Using rMGGAC calculations run in VASP 6.6.1, the band gap and effective electron mass were determined for 7 crystals that contain strontium. The results are shown below. Before these calculations, the structures were relaxed with a different method, r2SCAN. The column for the mean atomic mass requires no calculation, as its values are determined by the chemical formula alone.

\begin{tabular}{lrrrr}
\hline
crystal & structure & band gap (eV) & mean atomic mass (u) & electron mass (mₑ) \\
\hline
SrWO4 & I4\_1/a & 5.05 & 55.9 & 3.32 \\
NaSrP & half-Heusler & 2.39 & 47.2 & 0.83 \\
NaSrSb & half-Heusler & 2.26 & 77.5 & 0.64 \\
SrPH & R3m & 1.42 & 39.9 & 0.41 \\
SrMgTe2 & R-3m & 2.56 & 91.8 & 0.39 \\
SrAsH & R3m & 1.29 & 54.5 & 0.39 \\
SrSbH & R3m & 0.87 & 70.1 & 0.36 \\
\hline
\end{tabular}

Sorting the crystals by effective electron mass reveals a general tendency for the band gap to be larger where the effective electron mass is larger. A counterexample is provided by NaSrSb, whose effective electron mass of 0.64 mₑ is larger than the 0.39 mₑ of SrMgTe2, while its band gap of 2.26 eV is smaller than that of SrMgTe2, which is 2.56 eV. The band gap ranges from 0.87 eV for SrSbH to 5.05 eV for SrWO4.